The table lists the maximum atomic spin moment and maximum gap near the Fermi level of 16 point defects in crystals that contain oxygen, calculated with PBEsol in Quantum ESPRESSO 7.5.

| crystal | crystal structure | defect | max. spin moment of an atom (μB) | max. gap near the Fermi level (eV) |
|---|---|---|---|---|
| TiSiO4 | P2_1 | 4.17% N | 0.50 | 2.769 |
| Li2TiO3 | C2/c | Li-on-Ti antisite, cell of 36 atoms | 0.40 | 2.506 |
| Sc2ZnSiO6 | P2_1/c | Si-on-Zn antisite, cell of 40 atoms | 0.17 | 4.297 |
| ZrO2 | P2_1/c | Sr-doped, cell of 24 atoms | 0.40 | 3.481 |
| Sr2TiO4 | I4/mmm | V-doped, cell of 35 atoms | 0.62 | 1.476 |
| MgSiO3 | C2/m | 16.7% Al | 0.35 | 4.558 |
| ZnGa2O4 | spinel | Zn vacancy, cell of 27 atoms | 0.39 | 2.401 |
| Mn3Zn2O8 | P6_3mc | O vacancy (next to 3 Mn), cell of 25 atoms | 2.38 | 0.368 |
| Ga2O3 | C2/m | Ga vacancy (4-fold site), cell of 29 atoms | 0.60 | 2.052 |
| ZnCdW2O8 | P2 | W vacancy (6-fold site), cell of 23 atoms | 0.99 | 2.030 |
| HfTiO4 | Pmn2_1 | Sc-doped, cell of 24 atoms | 0.12 | 3.460 |
| LaVO4 | I4_1/amd | 12.5% N | 0.50 | 1.774 |
| LaYSc2O6 | R3 | Sc vacancy (site 1 of 2), cell of 29 atoms | 0.51 | 3.689 |
| ScInO3 | P6_3/mmc | Cd-doped, cell of 30 atoms | 0.11 | 2.307 |
| Al2Ga2SiO8 | Cm | 12.5% N | 0.53 | 1.682 |
| LaYO3 | P-3m1 | 16.7% Ba | 0.12 | 3.983 |

At the ends of the range of the maximum atomic spin moment stand the O vacancy in Mn3Zn2O8 (2.38 μB) and Cd-doped ScInO3 (0.11 μB). On the whole, the maximum atomic spin moment is smaller where the maximum gap near the Fermi level is larger, although the tendency is not strict. An exception is seen for the Sc vacancy in LaYSc2O6 and Cd-doped ScInO3: the Sc vacancy in LaYSc2O6 has the larger maximum gap near the Fermi level of the two (3.689 eV against 2.307 eV), yet its maximum atomic spin moment is larger (0.51 μB against 0.11 μB). Averaged over the 4 crystals that contain zinc, the maximum atomic spin moment is 0.98 μB. For the remaining crystals the average is 0.40 μB.